Computed values of band gap, ionisation energy and mean nearest-neighbour distance for films that contain lead

The table lists the band gap, ionisation energy and mean nearest-neighbour distance of 13 films that contain lead, calculated with PBE in the unnamed plane-wave code.

<table>
<tr><th>crystal</th><th>crystal structure</th><th>film</th><th>band gap (eV)</th><th>ionisation energy (eV)</th><th>mean nearest-neighbour distance (Å)</th></tr>
<tr><td>SnPbSe2(11-20)</td><td>R-3m</td><td>17.3 Å</td><td>0.58</td><td>4.50</td><td>2.8526</td></tr>
<tr><td>Sn3PbO8(010)</td><td>Cmmm</td><td>6.9 Å</td><td>0.60</td><td>7.60</td><td>2.0517</td></tr>
<tr><td>SnPbTe2(010)</td><td>C2/m</td><td>9.2 Å</td><td>0.65</td><td>4.52</td><td>3.0268</td></tr>
<tr><td>PbSe(001)</td><td>rock salt</td><td>15.6 Å</td><td>0.76</td><td>4.54</td><td>2.9772</td></tr>
<tr><td>SnPb3Te3Se(110)</td><td>P4/mmm</td><td>6.4 Å</td><td>0.92</td><td>4.32</td><td>2.9675</td></tr>
<tr><td>SnPb4Te2Se3(11-20)</td><td>R3m</td><td>8.9 Å</td><td>0.97</td><td>4.70</td><td>2.9222</td></tr>
<tr><td>Sn4PbTe4Se(100)</td><td>I4mm</td><td>4.5 Å</td><td>1.00</td><td>4.71</td><td>2.9460</td></tr>
<tr><td>Pb7SeS6(110)</td><td>C2/m</td><td>8.3 Å</td><td>1.22</td><td>4.74</td><td>2.7355</td></tr>
<tr><td>K2SiPbTe4(010)</td><td>C2/m</td><td>4.2 Å</td><td>1.68</td><td>4.76</td><td>2.8744</td></tr>
<tr><td>Pb4SeS3(11-20)</td><td>R-3m</td><td>4.3 Å</td><td>1.73</td><td>4.82</td><td>2.7458</td></tr>
<tr><td>YTaPb2O6(010)</td><td>Amm2</td><td>9.3 Å</td><td>2.52</td><td>6.08</td><td>2.0610</td></tr>
<tr><td>Ca3Pb2Br10(001)</td><td>–</td><td>11 Å, Pb at the surface</td><td>3.07</td><td>6.14</td><td>2.8746</td></tr>
<tr><td>WPbO4(001)</td><td>I4_1/a</td><td>9.2 Å</td><td>3.33</td><td>7.26</td><td>1.9294</td></tr>
</table>

The ionisation energy and the mean nearest-neighbour distance mostly move in opposite directions: crystals with a higher ionisation energy usually show a smaller mean nearest-neighbour distance. Compare Sn4PbTe4Se(100) and SnPbSe2(11-20): the first has the higher ionisation energy, 4.71 eV against 4.50 eV, but its mean nearest-neighbour distance is larger, 2.9460 Å against 2.8526 Å.